## Calculated band gap, electron affinity and ionisation energy of films with (11-20) faces that contain phosphorus

We report here the band gap, electron affinity and ionisation energy of 8 films with (11-20) faces that contain phosphorus, as calculated at the HSE06@PBE level in GPAW 26.7.0. All calculations were carried out on structures relaxed beforehand with r2SCAN.

| crystal | crystal structure | film | band gap (eV) | electron affinity (eV) | ionisation energy (eV) |
|---|---|---|---|---|---|
| AlInSbP(11-20) | R3m | 6.5 Å | 1.0 | 4.4 | 5.4 |
| In3AsP2(11-20) | P3m1 | 6.3 Å | 1.2 | 4.3 | 5.5 |
| In2AsP(11-20) | R3m | 6.3 Å | 1.1 | 4.3 | 5.4 |
| Al2AsP(11-20) | R3m | 7.9 Å | 2.0 | 4.0 | 6.0 |
| InP(11-20) | wurtzite | 8.3 Å | 2.1 | 3.7 | 5.8 |
| GaP(11-20) | wurtzite | 7.7 Å | 2.5 | 3.5 | 6.0 |
| AlInAsP(11-20) | P3m1 | 8.2 Å | 2.4 | 3.5 | 5.8 |
| Ba2PCl(11-20) | R-3m | 4.6 Å | 1.9 | 1.5 | 3.4 |

The ionisation energy and the band gap broadly increase together across the table. The comparison of Al2AsP(11-20) with AlInAsP(11-20) runs counter to this trend. Although Al2AsP(11-20) has the higher ionisation energy of the two (6.0 eV against 5.8 eV), its band gap is smaller (2.0 eV against 2.4 eV).